Computed distance to the site's neighbours, maximum gap near the Fermi level and change in volume per atom for a set of point defects in crystals that contain phosphorus

Listed: distance to the site's neighbours, maximum gap near the Fermi level and change in volume per atom of 7 point defects in crystals that contain phosphorus. All values were calculated with r2SCAN in the unnamed plane-wave code.

| crystal | crystal structure | defect | mean distance to neighbours (Å) | max. gap near the Fermi level (eV) | change in volume (%) |
|---|---|---|---|---|---|
| GaIn2AsP2 | Cm | Cd-doped, cell of 36 atoms | 2.57 | 0.8 | -0.20 |
| AlP | zinc blende | Sb-doped, cell of 54 atoms | 2.57 | 1.7 | 1.37 |
| Ga7InP8 | I-4m2 | As-doped, cell of 32 atoms | 2.45 | 1.7 | 0.71 |
| Ga2AsP | Cm | Al-doped, +2% biaxial strain in the (010) plane, cell of 32 atoms | 2.43 | 1.3 | 0.03 |
| ZnSiP2 | I-42d | Ge-doped, cell of 32 atoms | 2.32 | 1.6 | 0.63 |
| InP | zinc blende | Be-doped, cell of 32 atoms | 2.24 | 1.2 | -3.18 |
| KInP2S7 | C2 | Si-doped, cell of 33 atoms | 2.13 | 2.4 | 0.47 |

Sb-doped AlP has the largest change in volume per atom (1.37 %) and Be-doped InP the smallest change in volume per atom (-3.18 %). Where the maximum gap near the Fermi level is larger, the change in volume per atom is mostly larger too. Against the tendency, the change in volume per atom of Si-doped KInP2S7 is smaller than that of Sb-doped AlP (0.47 % against 1.37 %), although Si-doped KInP2S7 has the larger maximum gap near the Fermi level (2.4 eV against 1.7 eV).